The surface energy and work function of films with (100) faces

None of the numbers below were measured. The surface energy and work function of these 10 films with (100) faces were calculated with PBEsol in VASP.

```
crystal        crystal structure    film  surface energy (J/m²)  work function (eV)
HfWO4(100)                  Pmmm   7.6 Å                  1.617                 3.5
KGa2In2(100)              I4/mmm  11.5 Å                  0.548                 3.6
Nb2WMo2(100)                C2/m   6.5 Å                  3.089                 3.6
NaGa4(100)                I4/mmm   4.2 Å                  0.663                 3.7
Th2CoN3(100)                Immm   5.3 Å                  2.472                 3.7
FeMoSi2(100)                P2_1  14.0 Å                  2.978                 4.0
LaRu2As2(100)             I4/mmm   6.3 Å                  1.696                 4.1
SrRu2As2(100)             I4/mmm   4.2 Å                  1.531                 4.4
SiC(100)                    Pmma   7.5 Å                  1.877                 4.7
Au2SnTe3(100)               Imm2   9.1 Å                  0.269                 4.9
```

In this table, work function and surface energy show no clear connection. Au2SnTe3(100) has the largest work function in the table, at 4.9 eV, and HfWO4(100) the smallest, at 3.5 eV.